The following table contains calculated bulk modulus, volume per atom and shear modulus for 12 crystals that contain carbon. All calculations used PET-OMAD-S and were run in UPET 0.3.1.

<table>
<tr><th>crystal</th><th>bulk modulus (GPa)</th><th>volume per atom (Å³)</th><th>shear modulus (GPa)</th></tr>
<tr><td>ZrNbCN (P4/mmm)</td><td>257</td><td>11.495</td><td>149.73</td></tr>
<tr><td>Zr3CN2 (P-3m1)</td><td>229</td><td>12.106</td><td>144.36</td></tr>
<tr><td>TiMoC2 (P4/mmm)</td><td>278</td><td>9.995</td><td>152.23</td></tr>
<tr><td>ZrTa3Si4C8 (I-4m2)</td><td>193</td><td>12.420</td><td>63.75</td></tr>
<tr><td>HfTaNb2C2 (P3m1)</td><td>182</td><td>14.255</td><td>71.82</td></tr>
<tr><td>TaNb5C2N4 (C2/m)</td><td>294</td><td>10.717</td><td>139.91</td></tr>
<tr><td>CdSe2C2 (Pc)</td><td>63</td><td>16.790</td><td>29.04</td></tr>
<tr><td>BaBC7 (Amm2)</td><td>126</td><td>12.895</td><td>82.72</td></tr>
<tr><td>W2C (P-31m)</td><td>327</td><td>12.355</td><td>134.34</td></tr>
<tr><td>Si4GeSnPbC5 (Cm)</td><td>142</td><td>13.776</td><td>78.56</td></tr>
<tr><td>Ti2NbCN2 (Imm2)</td><td>259</td><td>9.931</td><td>162.02</td></tr>
<tr><td>TaMo3C4 (Cmmm)</td><td>324</td><td>10.369</td><td>136.25</td></tr>
</table>

Across the table, the bulk modulus is highest for W2C (327 GPa) and lowest for CdSe2C2 (63 GPa). On the whole, the volume per atom tends to be smaller where the bulk modulus is higher.

The trend does not hold for W2C and Ti2NbCN2. The bulk modulus is higher for W2C (327 GPa) than for Ti2NbCN2 (259 GPa), but the volume per atom of W2C, 12.355 Å³, is larger than the 9.931 Å³ of Ti2NbCN2. The same departure from the trend is seen for HfTaNb2C2 and BaBC7: the bulk modulus is higher for HfTaNb2C2 (182 GPa) than for BaBC7 (126 GPa), but the volume per atom of HfTaNb2C2 (14.255 Å³) is larger than that of BaBC7 (12.895 Å³).